**Table of band gaps for crystals that contain caesium**

The table lists the band gaps of 10 crystals that contain caesium, calculated with vdW-DF-cx in SIESTA. Structures relaxed previously with PBEsol were used for these calculations. Unlike the other values, the mean atomic mass was not calculated but taken from the formula.

```
crystal       structure  mean atomic mass (u)  band gap (eV)
Cs2Pb2Br3Cl3       P4mm                 102.6            2.0
Cs2RbKS6             Cm                  58.3            1.5
Cs2Sn2Br3Cl3       P4mm                  84.9            0.8
CsReN2F2           C2/c                  64.2            1.1
Cs2SnCl6          Fm-3m                  66.4            2.6
Cs2Ge2Br3Cl3       P4mm                  75.7            0.5
CsGaSe3          P2_1/c                  87.9            1.7
Cs2SnBr6          Fm-3m                  96.0            1.2
Cs3Cu8Se6          C2/m                  81.2            0.0
Cs2GePbI6         Fm-3m                 130.7            0.7
```

No consistent tendency linking the mean atomic mass to the band gap is observed in the table. At the ends of the range of the band gap stand Cs2SnCl6 (2.6 eV) and Cs3Cu8Se6 (0.0 eV). The series Cs2Ge2Br3Cl3 0.5 eV, Cs2Sn2Br3Cl3 0.8 eV, Cs2Pb2Br3Cl3 2.0 eV, in which one element is exchanged down its group, shows the band gap rising at each step.